Using VASP 6.6.1, the maximum gap near the Fermi level and maximum atomic spin moment were calculated at the PBEsol level for 9 point defects in crystals that contain zirconium, and the values are summarised in the following table.

```
crystal        crystal structure                                     defect  max. gap near the Fermi level (eV)  max. spin moment of an atom (μB)
ZrHfSi2O8                   C2/m               Si vacancy, cell of 35 atoms                                1.95                             1.213
ZrO2                    P4_2/nmc                 Nb-doped, cell of 24 atoms                                3.43                             0.706
Ba2ZrTiO6                   Pmm2               Ti vacancy, cell of 39 atoms                                2.72                             0.598
Li2ZrTeO6                     R3               Zr vacancy, cell of 39 atoms                                2.32                             0.523
Ba4Zr2HfTiO12               I4mm                                    8.33% N                                1.76                             0.468
ZrHf2Si3N8                    P1  N vacancy (site 8 of 8), cell of 27 atoms                                1.08                             0.172
Li2ZrWO6                      R3                 Ta-doped, cell of 40 atoms                                3.06                             0.136
ZrHfGe2O8                    I-4                 Al-doped, cell of 24 atoms                                3.99                             0.102
Zr3Ge3N8                      C2                 Al-doped, cell of 28 atoms                                1.56                             0.100
```

Within this set, the maximum atomic spin moment does not vary with the maximum gap near the Fermi level in any systematic way.